# Band gaps across crystals that contain selenium

This table holds band gaps for 13 crystals that contain selenium. The values come from rev-vdW-DF2 calculations in CP2K. The structures were relaxed beforehand with PBE+D3(BJ). Mean atomic masses are taken from the formula and were not calculated.

```
crystal	structure	band gap (eV)	mean atomic mass (u)
W2SeS3	Cm	0.84	90.47
W4SeS7	Pm	0.82	86.56
WMoTeSe3	Pmn2_1	0.67	107.38
ZrSeS	P3m1	0.38	67.42
BiSb3Te4Se2	Pm	0.26	124.26
GeSnSe2S2	Pm	0.24	68.90
Hf2SeS3	Cm	0.19	88.69
Ti2Se3S	P3m1	0.00	60.78
ReWSe2S2	Pm	0.00	98.69
Pt3SnSe6S2	P2/m	0.00	103.49
Nb4Se7S	P3m1	0.00	79.71
TaVSe5	Pm	0.00	89.54
BiSbTe2Se	P2_1/m	0.00	132.98
```

The mean atomic mass does not follow the band gap in any clear way here.